### Mean nearest-neighbour distance and density for crystals that contain strontium

For a first look at crystals that contain strontium, the table shows the mean nearest-neighbour distance and density of 18 of them, as calculated with AM05+U in VASP 6.6.1.

| crystal | mean nearest-neighbour distance (Å) | density (g/cm³) |
|---|---|---|
| SrCaTi2O6 (Fm-3m) | 2.1100 | 4.481 |
| Sr3CaO4 (Pm-3m) | 2.5367 | 4.666 |
| SrTiO3 (cubic perovskite) | 2.1235 | 5.050 |
| SrTiO3 (I4/mcm) | 2.0991 | 5.064 |
| Sr2ZrTiO6 (P4mm) | 2.1315 | 5.138 |
| Sr2ZrTiO6 (Amm2) | 2.1232 | 5.139 |
| Sr2ZrTiO6 (P4/mmm) | 2.1490 | 5.163 |
| Sr2MnSnO6 (P-3m1) | 2.0684 | 5.201 |
| Sr3NiO4 (Pm-3m) | 2.4866 | 5.205 |
| Sr2ZrTiO6 (I4/m) | 2.1179 | 5.250 |
| BaSr3O4 (Pm-3m) | 2.6273 | 5.312 |
| BaSrMnSnO6 (P3m1) | 2.0978 | 5.524 |
| Sr2TiSnO6 (Fm-3m) | 2.1421 | 5.673 |
| Sr2TiSnO6 (P4/mmm) | 2.1396 | 5.674 |
| BaSrTiSnO6 (F-43m) | 2.1593 | 6.162 |
| Sr3PbO4 (Pm-3m) | 2.5788 | 6.464 |
| SrTi2PbO6 (Pmm2) | 2.0706 | 6.582 |
| BaSrHfTiO6 (Pmmm) | 2.1702 | 6.833 |

Of all the crystals in the table, BaSr3O4 has the largest mean nearest-neighbour distance, 2.6273 Å, and Sr2MnSnO6 has the smallest, 2.0684 Å. Knowing the mean nearest-neighbour distance of a crystal here does not tell you much about its density. The mean nearest-neighbour distance is almost equal for Sr2MnSnO6 (2.0684 Å) and SrTi2PbO6 (2.0706 Å). Their density, however, differs clearly, with 5.201 g/cm³ for Sr2MnSnO6 and 6.582 g/cm³ for SrTi2PbO6.